# A comparison of bulk modulus, elastic constant C13 and elastic constant C33 in crystals of space group P4/mmm

This section looks at 6 crystals of space group P4/mmm. For each of them, the bulk modulus, elastic constant C13 and elastic constant C33 were calculated with r2SCAN+D3(BJ)-ATM, using the unnamed code.

| crystal | bulk modulus (GPa) | C13 (GPa) | C33 (GPa) |
|---|---|---|---|
| Ba2TaAlO6 | 176.70 | 111.9 | 246 |
| Ba2NbAlO6 | 173.33 | 111.6 | 248 |
| TiAl2Ag | 120.59 | 105.0 | 142 |
| KLaHf2O6 | 180.58 | 103.6 | 377 |
| Ba2AlSbO6 | 159.53 | 102.8 | 221 |
| Ba2ZrHfO6 | 169.94 | 86.7 | 337 |

On the whole, the bulk modulus tends to be higher where the elastic constant C33 is higher. Ba2ZrHfO6 departs from this tendency: its elastic constant C33 is higher than that of Ba2TaAlO6 (337 GPa against 246 GPa), yet its bulk modulus is lower (169.94 GPa against 176.70 GPa).